Distance to the site's neighbours and change in volume per atom of point defects in crystals that contain selenium

For 15 point defects in crystals that contain selenium, the table gives the distance to the site's neighbours and change in volume per atom as calculated with PBE+D3(BJ) in the unnamed plane-wave code.

```json
[
  {"crystal": "Hf2SnSe6", "crystal structure": "P-3m1", "defect": "N-doped, cell of 36 atoms", "mean distance to neighbours (Å)": 2.067, "change in volume (%)": -2.11},
  {"crystal": "Ga2In2TeSe3", "crystal structure": "P3m1", "defect": "Si-doped, cell of 32 atoms", "mean distance to neighbours (Å)": 2.445, "change in volume (%)": 0.12},
  {"crystal": "W2Mo2Se7S", "crystal structure": "Cm", "defect": "25% V", "mean distance to neighbours (Å)": 2.474, "change in volume (%)": -0.69},
  {"crystal": "NbW2Se2S4", "crystal structure": "Cm", "defect": "16.7% Al", "mean distance to neighbours (Å)": 2.497, "change in volume (%)": 1.25},
  {"crystal": "GaSe", "crystal structure": "P-6m2", "defect": "25% Ge", "mean distance to neighbours (Å)": 2.538, "change in volume (%)": 3.26},
  {"crystal": "Hf2Sn2Se3S5", "crystal structure": "Cm", "defect": "P-doped, cell of 24 atoms", "mean distance to neighbours (Å)": 2.561, "change in volume (%)": -2.19},
  {"crystal": "WMoSe2S2", "crystal structure": "P-6m2", "defect": "11.1% Sb", "mean distance to neighbours (Å)": 2.578, "change in volume (%)": 1.74},
  {"crystal": "ZrHf3Se3S5", "crystal structure": "Cm", "defect": "Sc-doped, cell of 24 atoms", "mean distance to neighbours (Å)": 2.600, "change in volume (%)": -1.15},
  {"crystal": "Pt3Se4S2", "crystal structure": "P3m1", "defect": "Sb-doped, cell of 36 atoms", "mean distance to neighbours (Å)": 2.641, "change in volume (%)": 1.82},
  {"crystal": "InSe", "crystal structure": "P6_3/mmc", "defect": "Cd-doped, −4.5% biaxial strain in the (0001) plane, cell of 32 atoms", "mean distance to neighbours (Å)": 2.649, "change in volume (%)": -1.91},
  {"crystal": "AuSe", "crystal structure": "C2/m", "defect": "Hg-doped, cell of 32 atoms", "mean distance to neighbours (Å)": 2.708, "change in volume (%)": -0.36},
  {"crystal": "W2TeSe3", "crystal structure": "P3m1", "defect": "I-doped, cell of 24 atoms", "mean distance to neighbours (Å)": 2.757, "change in volume (%)": -0.38},
  {"crystal": "HfSe2", "crystal structure": "CdI2 type", "defect": "Br-doped, cell of 27 atoms", "mean distance to neighbours (Å)": 2.810, "change in volume (%)": -0.21},
  {"crystal": "NbSeS", "crystal structure": "Pm", "defect": "12.5% Bi", "mean distance to neighbours (Å)": 2.811, "change in volume (%)": 4.58},
  {"crystal": "NbWTe2Se2", "crystal structure": "P-6m2", "defect": "25% Sb", "mean distance to neighbours (Å)": 2.955, "change in volume (%)": -1.39}
]
```

The distance to the site's neighbours ranges from 2.067 Å for N-doped Hf2SnSe6 to 2.955 Å for NbWTe2Se2 with 25% Sb. No clear trend connects distance to the site's neighbours with change in volume per atom in this table. Sb-doped Pt3Se4S2 (2.641 Å) and Cd-doped InSe (2.649 Å) hardly differ in distance to the site's neighbours, but their change in volume per atom is 1.82 % and -1.91 %.